The following table contains 9 crystals of space group Ccce. For each, the volume per atom, density, lattice parameter c and lattice parameter b were computed with PBE in SIESTA.

```
crystal  volume per atom (Å³)  density (g/cm³)  c (Å)  b (Å)
In4Pd                  24.969             7.52   6.40  12.14
Al4Pt                  17.885             5.63   5.57  11.70
CuSn4                  24.978             7.16   6.45  12.00
PdSn4                  25.334             7.62   6.56  11.74
Al4Pd                  17.719             4.02   5.50  11.84
In4Cu                  24.341             7.13   6.37  12.14
IrSn4                  24.190             9.16   6.40  11.70
Al4Co                  16.625             3.33   5.49  11.04
In4Ag                  26.446             7.12   6.54  12.50
```

At the two ends of the range in density are Al4Co, with 3.33 g/cm³, and IrSn4, with 9.16 g/cm³. In general, the density is higher where the lattice parameter c is larger, with some exceptions. Not every pair follows the trend, however. In4Ag has a larger lattice parameter c than In4Pd, with 6.54 Å compared with 6.40 Å, but its density of 7.12 g/cm³ is lower than the 7.52 g/cm³ of In4Pd.

Calculations with PBE commonly produce slightly enlarged volumes and, as a consequence, slightly low densities.